# Computed maximum atomic spin moment and volume per atom across crystals of space group P-3m1

Below are 8 crystals of space group P-3m1 with their maximum atomic spin moment and volume per atom, as calculated using VASP 6.6.1 with PBE+U.

```
crystal      max. spin moment of an atom (μB)  volume per atom (Å³)
Eu3Tl4Si6                                 6.7                 26.00
Eu3In4Si6                                 6.7                 24.95
Eu3Ga4Si6                                 6.7                 22.16
Rb2MnInF6                                 4.7                 20.78
Rb2Mn2Bi2O7                               4.0                 21.75
TiMn2Ag6F18                               3.3                 15.30
Cs2Ni2Bi2O7                               2.0                 21.69
Sr5V3Ni2O15                               1.7                 12.27
```

Crystals with a larger volume per atom mostly have a larger maximum atomic spin moment as well, though not in every case. Compare Rb2Mn2Bi2O7 with Rb2MnInF6. The volume per atom of Rb2Mn2Bi2O7 is larger (21.75 Å³ against 20.78 Å³), yet its maximum atomic spin moment (4.0 μB) is smaller than that of Rb2MnInF6 (4.7 μB).